I have now computed minimum direct gap, lattice parameter c and volume per atom for 9 crystals of space group I4mm with revPBE, running SIESTA, and the results are collected in the following table.

| crystal | minimum direct gap (eV) | c (Å) | volume per atom (Å³) |
|---|---|---|---|
| YScGaN3 | 0.55 | 14.267 | 12.7 |
| YScAlN3 | 0.63 | 13.567 | 12.2 |
| TiWO5 | 0.67 | 9.307 | 18.0 |
| YScInN3 | 0.73 | 14.253 | 13.5 |
| HfMoO5 | 0.89 | 9.691 | 19.8 |
| TaNbO5 | 1.22 | 9.620 | 19.4 |
| ZrWO5 | 1.32 | 9.774 | 20.2 |
| HfWO5 | 1.48 | 9.696 | 19.9 |
| WSnO5 | 1.65 | 9.456 | 19.7 |

On the whole, a larger volume per atom is mostly found in the crystals whose minimum direct gap is larger. The trend does not hold for WSnO5 and ZrWO5. Although the minimum direct gap of WSnO5 is larger (1.65 eV compared with 1.32 eV), its volume per atom of 19.7 Å³ is smaller than the 20.2 Å³ of ZrWO5. Averaged over the 6 crystals that contain oxygen, the minimum direct gap is 1.21 eV. For the rest it is 0.64 eV. Among these results, YScGaN3 has the smallest minimum direct gap (0.55 eV) and WSnO5 the largest minimum direct gap (1.65 eV).